We calculate the density, mean nearest-neighbour distance, formation energy and maximum atomic spin moment of 8 crystals that contain lutetium with PBEsol, using VASP, and collect the results in the table below.

```
crystal      structure  density (g/cm³)  mean nearest-neighbour distance (Å)  formation energy (eV/atom)  max. spin moment of an atom (μB)
LuTiSi2O7         C2/c              5.0                                1.721                       −3.04                              0.88
LuMn2AlAs         I4mm              8.1                                2.510                       −0.43                              2.01
LuFe2B2C        I4/mmm              8.5                                1.845                       −0.40                              1.61
LuInCo2           Pmma             10.2                                2.510                       −0.26                              1.32
LuMn6Sn6        P6/mmm              9.2                                2.716                       −0.18                              2.25
LuMn2      cubic Laves             11.0                                2.621                       −0.01                              0.28
LuVIn             Fmm2              9.1                                2.894                        0.01                              2.10
LuVAg             I4mm              9.7                                2.831                        0.19                              2.10
```

In general, a higher formation energy goes with a higher density in this table. LuVIn and LuInCo2 go against the tendency. The formation energy of LuVIn is higher (0.01 eV/atom, compared with −0.26 eV/atom), and still its density is lower: 9.1 g/cm³ compared with 10.2 g/cm³. The trend also fails for LuVAg and LuMn2. Here LuVAg reaches a higher formation energy than LuMn2 does (0.19 eV/atom and −0.01 eV/atom), while the density of LuVAg is lower than that of LuMn2 (9.7 g/cm³ and 11.0 g/cm³).

Whether all of these crystals can be made is a question these calculations do not answer. Some exist only on paper.